Calculated values of mean nearest-neighbour distance and density for 9 crystals of space group Cm that contain boron follow. Method: PBEsol, program: VASP 6.6.1. Mean atomic mass needs no calculation. The formula fixes it.

```
crystal     mean nearest-neighbour distance (Å)  mean atomic mass (u)  density (g/cm³)
Ta3V3B8                                  2.0035                  55.9            9.930
InB4Sb5                                  2.3264                  76.7            6.227
Ga4B2As3N3                               1.9320                  47.3            5.407
AlIn2B3As6                               2.1958                  61.5            5.289
Ga5BP3N3                                 1.9646                  41.2            4.805
AlB6As3N4                                1.7414                  26.6            4.715
B2AsP                                    1.9825                  31.9            4.219
ScBN2                                    1.7078                  20.9            3.672
Al3BN4                                   1.7311                  18.5            3.297
```

Ta3V3B8 has the highest density in the table, 9.930 g/cm³, and Al3BN4 the lowest, 3.297 g/cm³. The mean atomic mass and the density tend to increase together across the table. Counterexample: InB4Sb5, mean atomic mass 76.7 u, density 6.227 g/cm³, against Ta3V3B8, mean atomic mass 55.9 u, density 9.930 g/cm³. The mean atomic mass is higher for InB4Sb5, the density lower. InB4Sb5 has the heavier atoms but is the less dense of the two. Its atoms take up more room: 20.4 Å³ per atom against 9.3 Å³ for Ta3V3B8. Density is mean atomic mass over volume per atom, so the larger volume outweighs the extra mass. For the remaining entries the mean density is 6.416 g/cm³, against 4.379 g/cm³ for the 5 that contain nitrogen.